Data set of density and band gap for crystals that contain zinc

The density and band gap given here for 9 crystals that contain zinc were obtained by calculation, using PBE as implemented in the unnamed plane-wave code.

| crystal | density (g/cm³) | band gap (eV) |
|---|---|---|
| Zn4Ni2PdPt (Pmmm) | 10.581 | 0.0 |
| ScZn2AuPd4 (R-3m) | 10.422 | 0.0 |
| Zn2PbP2 (P-4m2) | 6.601 | 0.0 |
| Zn5CdSe6 (P3m1) | 5.148 | 0.8 |
| Zn6Te3SeS2 (P31m) | 5.024 | 0.3 |
| MgZn3O4 (I-42m) | 4.810 | 1.3 |
| MgZnO2 (P-6m2) | 4.363 | 1.2 |
| Mg3ZnO4 (Pm-3m) | 4.298 | 2.1 |
| MgZn3S4 (R-3m) | 4.272 | 0.3 |

Zn4Ni2PdPt has the highest density in this set, 10.581 g/cm³, while MgZn3S4 has the lowest, 4.272 g/cm³. The band gap and the density tend to run in opposite directions here: a larger band gap usually comes with a lower density. MgZn3O4 and MgZn3S4 go against this tendency. The band gap of MgZn3O4 (1.3 eV) is larger than that of MgZn3S4 (0.3 eV), yet its density (4.810 g/cm³) is higher than the density of MgZn3S4 (4.272 g/cm³). Averaged over the 4 crystals that contain magnesium, the density is 4.436 g/cm³. For the remaining crystals the mean is 7.555 g/cm³.